This report covers 7 point defects in crystals that contain hydrogen. Their outward shift of the neighbours, density of states near the Fermi level and defect formation energy were obtained from r2SCAN calculations carried out with VASP.

<table>
<tr><th>crystal</th><th>crystal structure</th><th>defect</th><th>mean outward shift of neighbours (Å)</th><th>DOS within 0.4 eV of the Fermi level (states/eV per atom)</th><th>defect formation energy (eV)</th></tr>
<tr><td>Na2H</td><td>CdI2 type</td><td>Na vacancy, cell of 26 atoms</td><td>0.210</td><td>0.16</td><td>0.07</td></tr>
<tr><td>HfH2</td><td>I4/mmm</td><td>H vacancy, cell of 47 atoms</td><td>-0.034</td><td>0.19</td><td>0.62</td></tr>
<tr><td>LaH2</td><td>fluorite</td><td>H vacancy, cell of 47 atoms</td><td>0.058</td><td>0.33</td><td>1.56</td></tr>
<tr><td>NbH2</td><td>fluorite</td><td>H vacancy, cell of 47 atoms</td><td>-0.033</td><td>0.33</td><td>-0.10</td></tr>
<tr><td>TiH2</td><td>fluorite</td><td>Ti vacancy, cell of 47 atoms</td><td>0.003</td><td>0.41</td><td>2.20</td></tr>
<tr><td>V2H</td><td>I4_1/amd</td><td>H vacancy, cell of 23 atoms</td><td>-0.092</td><td>0.73</td><td>0.15</td></tr>
<tr><td>TiH</td><td>rock salt</td><td>Ti vacancy, cell of 53 atoms</td><td>0.090</td><td>0.76</td><td>1.03</td></tr>
</table>

Among these crystals, the H vacancy in V2H has the smallest outward shift of the neighbours, -0.092 Å, while the Na vacancy in Na2H has the largest outward shift of the neighbours, 0.210 Å. The outward shift of the neighbours does not follow the density of states near the Fermi level in any clear way across these crystals. These are neutral defects. Their energies are taken relative to the pure elements, with which atoms are exchanged.